Electronic permittivity, maximum zone-centre phonon frequency without LO shift and lattice parameter a of crystals with the fluorite structure

Calculations with PBE+D3 in VASP provide the electronic permittivity, maximum zone-centre phonon frequency without LO shift and lattice parameter a of the 6 crystals with the fluorite structure compiled below.

| crystal | electronic relative permittivity | max. phonon at Γ, no LO shift (cm⁻¹) | a (Å) |
|---|---|---|---|
| BeCl2 | 4.54 | 220.41 | 5.96 |
| CdF2 | 2.81 | 294.74 | 5.46 |
| BaF2 | 2.33 | 242.14 | 6.25 |
| CaF2 | 2.26 | 315.22 | 5.49 |
| SrF2 | 2.23 | 278.43 | 5.83 |
| MgF2 | 2.10 | 394.29 | 4.96 |

The lattice parameter a of BaF2, 6.25 Å, is the largest lattice parameter a in the set. At the other end lies MgF2, with 4.96 Å. In most cases, the lattice parameter a is smaller where the maximum zone-centre phonon frequency without LO shift is higher. The tendency does not hold for BaF2 relative to BeCl2: with 242.14 cm⁻¹ against 220.41 cm⁻¹, BaF2 has the higher maximum zone-centre phonon frequency without LO shift, but its lattice parameter a of 6.25 Å is larger than that of BeCl2, 5.96 Å. The lattice parameter a increases monotonically along MgF2 4.96 Å, CaF2 5.49 Å, SrF2 5.83 Å, BaF2 6.25 Å, a series in which a single element is replaced by the next one down its group.